Each row is one of 7 films with (0001) faces. The columns give the ionisation energy, electron affinity and minimum direct gap. These are calculated values (PBE+D3(BJ), CP2K). We did not relax the structures with the same method. The relaxation was done before, with PBEsol.

```
crystal        crystal structure             film  ionisation energy (eV)  electron affinity (eV)  minimum direct gap (eV)
Al2O3(0001)                 R-3c            8.7 Å                     6.8                    1.86                    4.931
Lu2O3(0001)                P-3m1            5.7 Å                     6.5                    3.06                    3.694
SiO2(0001)                P3_221            5.5 Å                     8.3                    4.81                    3.618
Ga2O3(0001)                 R-3c            4.5 Å                     6.2                    3.80                    2.491
GaInO3(0001)                 R-3            4.7 Å                     5.3                    3.94                    1.450
AlInTe3(0001)                R-3            6.5 Å                     5.1                    4.71                    0.674
GeSn(0001)                  R-3m  7.1 Å, H-capped                     4.7                    4.45                    0.236
```

Crystals with a larger minimum direct gap tend to have a higher ionisation energy as well. Compare Al2O3(0001) (minimum direct gap 4.931 eV, ionisation energy 6.8 eV) with SiO2(0001) (minimum direct gap 3.618 eV, ionisation energy 8.3 eV). Al2O3(0001) has the larger minimum direct gap, yet the lower ionisation energy.